The following table covers 11 crystals that contain tellurium. The elastic constant C13, volume per atom and effective electron mass given there were calculated in the unnamed code with rVV10.

```json
[
  {"crystal": "MoTeSe", "structure": "P6_3mc", "C13 (GPa)": 15, "volume per atom (Å³)": 23.784, "electron mass (mₑ)": 0.58},
  {"crystal": "WMoTe2Se2", "structure": "P-6m2", "C13 (GPa)": 14, "volume per atom (Å³)": 23.852, "electron mass (mₑ)": 0.48},
  {"crystal": "MoTe2", "structure": "P6_3/mmc", "C13 (GPa)": 14, "volume per atom (Å³)": 26.586, "electron mass (mₑ)": 0.54},
  {"crystal": "WMoTe4", "structure": "P-6m2", "C13 (GPa)": 14, "volume per atom (Å³)": 26.603, "electron mass (mₑ)": 0.50},
  {"crystal": "PbAs2Te2S2", "structure": "R-3m", "C13 (GPa)": 25, "volume per atom (Å³)": 26.986, "electron mass (mₑ)": 0.10},
  {"crystal": "Sc2Ge2Te5", "structure": "P-3m1", "C13 (GPa)": 20, "volume per atom (Å³)": 29.759, "electron mass (mₑ)": 0.52},
  {"crystal": "Sc2GeTe4", "structure": "R-3m", "C13 (GPa)": 19, "volume per atom (Å³)": 30.108, "electron mass (mₑ)": 1.26},
  {"crystal": "BiSbTeSe2", "structure": "R3m", "C13 (GPa)": 26, "volume per atom (Å³)": 30.960, "electron mass (mₑ)": 0.11},
  {"crystal": "Y2Ge2Te5", "structure": "P-3m1", "C13 (GPa)": 20, "volume per atom (Å³)": 32.195, "electron mass (mₑ)": 0.18},
  {"crystal": "GeBiSbTe4", "structure": "R-3m", "C13 (GPa)": 24, "volume per atom (Å³)": 33.230, "electron mass (mₑ)": 0.13},
  {"crystal": "GeBi3SbTe7", "structure": "P3m1", "C13 (GPa)": 25, "volume per atom (Å³)": 34.344, "electron mass (mₑ)": 0.12}
]
```

The 4 crystals that contain molybdenum have a mean elastic constant C13 of 14 GPa, the others one of 23 GPa. There is a general tendency for the effective electron mass to be smaller where the elastic constant C13 is higher. This does not hold for Sc2GeTe4 and WMoTe2Se2. The elastic constant C13 of Sc2GeTe4 is higher, at 19 GPa against 14 GPa, but its effective electron mass is larger, at 1.26 mₑ against 0.48 mₑ.